Crystals that contain oxygen: Young's modulus, density, volume per atom and minimum direct gap

Calculated values of Young's modulus, density, volume per atom and minimum direct gap follow for 7 crystals that contain oxygen. Method: PBE+U. Program: unnamed code.

| crystal | Young's modulus (GPa) | density (g/cm³) | volume per atom (Å³) | minimum direct gap (eV) |
|---|---|---|---|---|
| PbZrO3 (cubic perovskite) | 200 | 7.8 | 14.674 | 2.44 |
| ZrGeO4 (Cmmm) | 263 | 5.5 | 11.459 | 1.32 |
| PbTiO3 (cubic perovskite) | 232 | 8.0 | 12.549 | 2.03 |
| Li2ZrWO6 (P4/m) | 204 | 5.4 | 11.911 | 2.26 |
| HfGeO4 (F-43m) | 51 | 3.4 | 25.836 | 4.46 |
| La2HfPbO6 (R-3) | 113 | 7.6 | 16.667 | 2.78 |
| AlGaCu2O4 (P-3m1) | 165 | 5.5 | 10.926 | 2.69 |

Sorted by minimum direct gap, the crystals stand in exactly the reverse order of that by Young's modulus. There is no exception. ZrGeO4 has the highest Young's modulus in the table, at 263 GPa. HfGeO4 has the lowest, at 51 GPa. The 3 crystals that contain zirconium have a mean Young's modulus of 222 GPa. The others average 140 GPa.